Overview of change in volume per atom and distance to the site's neighbours in point defects in crystals that contain sulfur

The table lists the change in volume per atom and distance to the site's neighbours of 12 point defects in crystals that contain sulfur, calculated with PET-OMat-S+D3(BJ) in UPET 0.3.1.

```
crystal	crystal structure	defect	change in volume (%)	mean distance to neighbours (Å)
HfSeS	P3m1	Bi-doped, +1.5% biaxial strain in the (0001) plane, cell of 27 atoms	1.8	2.94
BiS2	C2/m	I-doped, cell of 36 atoms	2.4	2.88
ZrHf2Se3S3	P3m1	Y-doped, cell of 36 atoms	1.1	2.72
WMoSeS3	P3m1	25% Bi	4.6	2.66
Zr2Sn2SeS7	P3m1	16.7% Sb	-0.1	2.63
SnSeS	P-3m1	25% Ta	-3.8	2.58
HfSnS4	P3m1	11.1% Sb	-0.4	2.57
WMoSe2S2	P3m1	As-doped, cell of 36 atoms	0.0	2.56
MoSeS	P-3m1	Cl-doped, cell of 24 atoms	0.3	2.47
AgGaS2	I-42d	6.25% In	0.8	2.46
Ga4Te3S	P3m1	8.33% As	-2.0	2.44
GaS	R-3m	7.14% C	-2.2	1.94
```

Crystals with a larger distance to the site's neighbours mostly have a larger change in volume per atom as well, though not without exception. The tendency does not hold for SnSeS with 25% Ta and AgGaS2 with 6.25% In. With 2.58 Å against 2.46 Å, SnSeS with 25% Ta leads in distance to the site's neighbours, while its change in volume per atom of -3.8 % is smaller than the 0.8 % of AgGaS2 with 6.25% In.